Table of change in volume per atom, distance to the site's neighbours and density of states near the Fermi level for point defects in crystals that contain oxygen

The table below lists the change in volume per atom, distance to the site's neighbours and density of states near the Fermi level of 10 point defects in crystals that contain oxygen, all calculated with HSE06 in the unnamed code.

```
crystal,crystal structure,defect,change in volume (%),mean distance to neighbours (Å),DOS within 0.4 eV of the Fermi level (states/eV per atom)
CdO,rock salt,"S-doped, cell of 32 atoms",3.296,2.524,0.0
MnFe2O4,spinel,"Pt-doped, cell of 28 atoms",0.793,2.012,0.0
Nb4O5,P4_2/nmc,"Ti-doped, cell of 36 atoms",0.112,2.010,0.2
La2BiO2,I4/mmm,"Sn-doped, cell of 25 atoms",0.349,3.937,0.2
Ti2O3,R-3c,16.7% F,1.720,2.271,0.2
RuO2,P4_2/mnm,"Pd-doped, cell of 24 atoms",0.274,1.994,0.2
Ti2O,CdI2 type,25% N,0.280,2.087,0.2
Ba2IrO4,I4/mmm,"S-doped, cell of 35 atoms",3.189,2.330,0.3
IrO2,rutile,"Ti-doped, cell of 24 atoms",0.075,1.946,0.3
BaRuO3,R-3m,"Bi-doped, cell of 30 atoms",5.588,2.156,0.3
```

The largest distance to the site's neighbours belongs to Sn-doped La2BiO2 (3.937 Å), the smallest distance to the site's neighbours to Ti-doped IrO2 (1.946 Å). Most crystals with a larger distance to the site's neighbours also show a larger change in volume per atom, but this holds as a tendency rather than a rule. Compare Sn-doped La2BiO2 with Bi-doped BaRuO3. Although Sn-doped La2BiO2 has a larger distance to the site's neighbours (3.937 Å versus 2.156 Å), its change in volume per atom is smaller (0.349 % versus 5.588 %).